For 9 point defects in crystals that contain carbon, the gap between filled and empty levels and defect formation energy were calculated with PBE using VASP, and the results are given below.

| crystal | crystal structure | defect | gap between filled and empty levels (eV) | defect formation energy (eV) |
|---|---|---|---|---|
| Ga4C3 | R-3m | C vacancy (6-fold site), cell of 27 atoms | 0.00 | 1.282 |
| Si4Ge3C | Pm | C vacancy (site 1 of 2), cell of 31 atoms | 0.00 | -0.053 |
| HfSiC2 | R3m | C interstitial, +2.25% biaxial strain in the (0001) plane, cell of 29 atoms | 0.10 | 1.467 |
| CoCO3 | R-3c | O vacancy, cell of 39 atoms | 0.35 | 4.405 |
| Si4SnC5 | R3m | Cu interstitial, cell of 31 atoms | 0.00 | 5.179 |
| Si6GeC5 | P31m | Ge-on-C antisite (site 1 of 2), cell of 36 atoms | 0.74 | 3.638 |
| TiSiC2 | P3m1 | O interstitial, cell of 37 atoms | 1.00 | -1.274 |
| C | diamond | H interstitial, cell of 33 atoms | 0.18 | 5.052 |
| Ru4Ge3C | R3 | Ru vacancy (site 2 of 2), cell of 31 atoms | 0.00 | 1.353 |

The defect formation energy and the gap between filled and empty levels appear to be unrelated for the crystals listed here. At the upper end of the range of defect formation energy lies the Cu interstitial in Si4SnC5 with 5.179 eV. At the lower end lies the O interstitial in TiSiC2 with -1.274 eV.